The table below lists the surface energy, mean nearest-neighbour distance and work function of 6 films with (11-20) faces, as calculated with vdW-DF-cx in SIESTA.

| crystal | crystal structure | film | surface energy (J/m²) | mean nearest-neighbour distance (Å) | work function (eV) |
|---|---|---|---|---|---|
| Li(11-20) | R-3m | 7.7 Å | 0.588 | 3.01 | 2.25 |
| CuAg(11-20) | R-3m | 6.9 Å | 1.583 | 2.60 | 4.13 |
| GaInTe2(11-20) | R-3m | 6.4 Å | 0.490 | 2.85 | 4.31 |
| LiCrSeS(11-20) | R3m | 7.2 Å | 1.088 | 2.39 | 4.46 |
| InCuO2(11-20) | R3m | 5.2 Å | 1.037 | 1.97 | 4.57 |
| CuIr(11-20) | R-3m | 5.3 Å | 3.143 | 2.50 | 4.95 |

A tendency can be seen in the table: where the work function is larger, the mean nearest-neighbour distance is usually smaller. If GaInTe2(11-20) is compared with CuAg(11-20), the tendency is seen to be reversed. The work function of GaInTe2(11-20) (4.31 eV) is larger than that of CuAg(11-20) (4.13 eV), whereas its mean nearest-neighbour distance (2.85 Å) is larger than that of CuAg(11-20) (2.60 Å).